### Crystals of space group F-43m: Debye temperature, bulk modulus and elastic constant C44

Calculations with PBE in VASP give the Debye temperature, bulk modulus and elastic constant C44 of the 15 crystals of space group F-43m listed here. The mean atomic mass in the table is not a result of the calculations but follows directly from the chemical formula.

| crystal | elastic Debye temperature (K) | mean atomic mass (u) | bulk modulus (GPa) | C44 (GPa) |
|---|---|---|---|---|
| TiSiO4 | 456 | 23.32 | 112 | 34 |
| BaSnSO6 | 555 | 42.68 | 118 | 86 |
| CsRbSnCl6 | 128 | 61.09 | 9 | 5 |
| CsRbSnBr6 | 102 | 90.72 | 8 | 5 |
| MgZnGa4O8 | 562 | 35.47 | 165 | 106 |
| CsRbGeF6 | 158 | 45.00 | 15 | 6 |
| CsRbTiCl6 | 137 | 53.22 | 10 | 6 |
| Zn4SiSnO8 | 396 | 38.31 | 157 | 63 |
| Na2CdSi | 242 | 46.62 | 33 | 16 |
| CsRbSnI6 | 83 | 122.05 | 8 | 5 |
| Be5Pd | 824 | 25.25 | 147 | 121 |
| TaMnAlNi | 370 | 80.39 | 198 | 110 |
| Be5Pt | 728 | 40.02 | 168 | 153 |
| KAgSnF6 | 187 | 42.19 | 35 | 5 |
| GeSnO4 | 295 | 42.56 | 89 | 30 |

On the whole, the elastic constant C44 and the Debye temperature rise together: where the elastic constant C44 is higher, the Debye temperature is mostly higher too. The trend does not hold everywhere. Compared with KAgSnF6, CsRbTiCl6 has a higher elastic constant C44 (6 GPa against 5 GPa), but its Debye temperature is lower (137 K against 187 K). TaMnAlNi and TiSiO4 also go against the trend. TaMnAlNi has the higher elastic constant C44 of the two, 110 GPa against 34 GPa, and still its Debye temperature is lower, with 370 K for TaMnAlNi and 456 K for TiSiO4.